Listed are 9 point defects in crystals that contain indium with their distance to the site's neighbours, maximum gap near the Fermi level, change in volume per atom and maximum atomic spin moment, as calculated with r2SCAN in VASP.

\begin{tabular}{lrrrrrr}
\hline
crystal & crystal structure & defect & mean distance to neighbours (Å) & max. gap near the Fermi level (eV) & change in volume (\%) & max. spin moment of an atom (μB) \\
\hline
InF3 & R-3c & Zn-doped, cell of 32 atoms & 1.96 & 4.4 & -3.2 & 0.23 \\
InSb & zinc blende & Hf-doped, cell of 32 atoms & 2.81 & 0.4 & 0.2 & 0.44 \\
YScInN3 & P3m1 & Pb-doped, cell of 24 atoms & 2.44 & 0.7 & 2.3 & 0.20 \\
In2AsP & P3m1 & Fe-doped, cell of 36 atoms & 2.41 & 0.2 & -1.4 & 3.61 \\
ScAlInN3 & P3m1 & Zn-doped, cell of 24 atoms & 2.21 & 1.9 & 1.4 & 0.14 \\
InP & zinc blende & Ta-doped, cell of 32 atoms & 2.45 & 0.9 & -0.5 & 1.06 \\
Cs2InAgF6 & Fm-3m & 16.7\% O & 2.01 & 1.9 & -5.1 & 0.43 \\
AlInCu2O4 & P2/m & N-doped, cell of 32 atoms & 1.97 & 1.5 & 0.4 & 0.18 \\
Sc3InO6 & Cm & 16.7\% Zn & 2.19 & 3.8 & -0.3 & 0.21 \\
\hline
\end{tabular}

The largest maximum atomic spin moment, 3.61 μB, belongs to Fe-doped In2AsP, the smallest, 0.14 μB, to Zn-doped ScAlInN3. Change in volume per atom and maximum atomic spin moment tend to move in opposite directions, a larger change in volume per atom mostly going with a smaller maximum atomic spin moment. Hf-doped InSb departs from this: its change in volume per atom is larger than that of Zn-doped InF3 (0.2 % against -3.2 %), yet its maximum atomic spin moment is larger (0.44 μB against 0.23 μB).